The density of states near the Fermi level, Fermi velocity and volume per atom of crystals of space group R-3m

This table covers 6 crystals of space group R-3m. Their density of states near the Fermi level, Fermi velocity and volume per atom were obtained from calculations with rev-vdW-DF2 in Quantum ESPRESSO.

```
crystal  DOS within 0.2 eV of the Fermi level (states/eV per atom)  mean Fermi velocity (×10⁵ m/s)  volume per atom (Å³)
GePb                                                           0.5                            9.66                27.421
Ge                                                             0.4                            7.25                23.383
TaS2                                                           0.5                            5.19                19.633
TaGe                                                           0.7                            4.96                19.327
WS2                                                            0.3                            4.53                17.747
ScCl                                                           1.8                            0.91                22.978
```

Among the crystals listed, GePb has the largest volume per atom, at 27.421 Å³, and WS2 the smallest volume per atom, at 17.747 Å³. The volume per atom and the Fermi velocity tend to rise together in this table. Take ScCl and TaGe. The volume per atom of ScCl is larger, 22.978 Å³ against 19.327 Å³, but its Fermi velocity, 0.91 ×10⁵ m/s, is lower than that of TaGe, 4.96 ×10⁵ m/s. A mean volume per atom of 23.377 Å³ applies to the 3 crystals that contain germanium, while the rest average 20.119 Å³.